The table below lists the lattice parameter c, electron mean free path at 300 K and c-axis phonon-limited resistivity at 300 K of 7 crystals of space group P-31m that contain carbon. All values were calculated with r2SCAN in the unnamed code.

```
crystal  c (Å)  electron mean free path at 300 K (nm)  c-axis phonon-limited resistivity at 300 K (μΩ cm)
Nb6CN2    4.98                                   7.06                                                  23
W2C       4.75                                   2.27                                                  46
Nb2C      4.95                                   5.71                                                  30
V6CN2     4.51                                   4.42                                                  25
Ta6CN2    4.92                                   6.61                                                  20
Ta2C      4.91                                   6.46                                                  24
Mo2C      4.75                                   2.23                                                  50
```

The lattice parameter c spans a range from 4.51 Å for V6CN2 up to 4.98 Å for Nb6CN2. These are the smallest and largest values in the table. There is a tendency in the table: where the lattice parameter c is larger, the electron mean free path at 300 K is usually longer as well. It is a tendency, not a strict law, so some crystals may not follow it. We can see an exception when we compare Mo2C with V6CN2. Mo2C has the larger lattice parameter c (4.75 Å against 4.51 Å), and yet its electron mean free path at 300 K of 2.23 nm is shorter than the 4.42 nm of V6CN2.